Elastic constant C13, bulk modulus, elastic constant C33 and minimum optical phonon frequency of crystals of space group R-3m

The table lists elastic constant C13, bulk modulus, elastic constant C33 and minimum optical phonon frequency for 12 crystals of space group R-3m, calculated with PET-OMat-S in UPET.

```
crystal      C13 (GPa)  bulk modulus (GPa)  C33 (GPa)  min. optical phonon at Γ (cm⁻¹)
NiRuGe4             98                 120        173                             59.1
CuScO2              94                 137        370                            130.6
FeCo2Pt4           117                 198        334                             38.7
Ni2PdPt            125                 197        342                             62.2
CoPt3Si8           128                 145        204                             20.3
Cs2ZrFe3F12         17                  31         56                           -174.2
HfTi6C7            136                 239        438                             84.5
NiPtSi4            131                 136        165                             55.0
Ge5SnN8             65                 189        420                            121.0
Ni3Ru              125                 218        379                            100.1
ZrFe6Ge4            66                 134        276                             72.9
Cs4NbBiCl12          2                   5          7                            -32.2
```

On the whole, bulk modulus follows elastic constant C33. Entries with a higher elastic constant C33 mostly show a higher bulk modulus. CuScO2 and FeCo2Pt4 deviate from this tendency. CuScO2 has the higher elastic constant C33 of the two (370 GPa against 334 GPa), yet its bulk modulus is lower than that of FeCo2Pt4 (137 GPa against 198 GPa). Of all entries, HfTi6C7 has the highest bulk modulus, 239 GPa, and Cs4NbBiCl12 the lowest, 5 GPa. Phonon frequencies are tabulated in the usual convention, with imaginary frequencies entered as negative numbers. Any negative entry therefore marks the structure as unstable in its present form.